r2SCAN+D3(BJ) calculations in GPAW supplied the ionisation energy, electron affinity and band gap of the 7 sheets that contain chlorine in the following table. Structural relaxation preceded these calculations and was done with PBE+D3(BJ).

```
crystal                  form  ionisation energy (eV)  electron affinity (eV)  band gap (eV)
CaCl2    parallel, Cl over Ca                    8.41                    2.32          6.091
ZnCl2                2 layers                    8.05                    3.35          4.692
ZnCdCl4              2 layers                    8.21                    3.65          4.556
CaCdCl4              2 layers                    8.42                    3.81          4.613
CdCl2                4 layers                    8.34                    4.13          4.208
Al2PCl           single layer                    6.29                    5.35          0.943
CuCl2                3 layers                    7.13                    6.42          0.711
```

Of the crystals in the table, CaCl2 has the largest band gap, at 6.091 eV, and CuCl2 the smallest, at 0.711 eV. On the whole, the electron affinity is smaller where the band gap is larger. A departure from this is found for CaCdCl4 and ZnCdCl4. Although the band gap of CaCdCl4 is larger (4.613 eV versus 4.556 eV), its electron affinity is larger (3.81 eV versus 3.65 eV).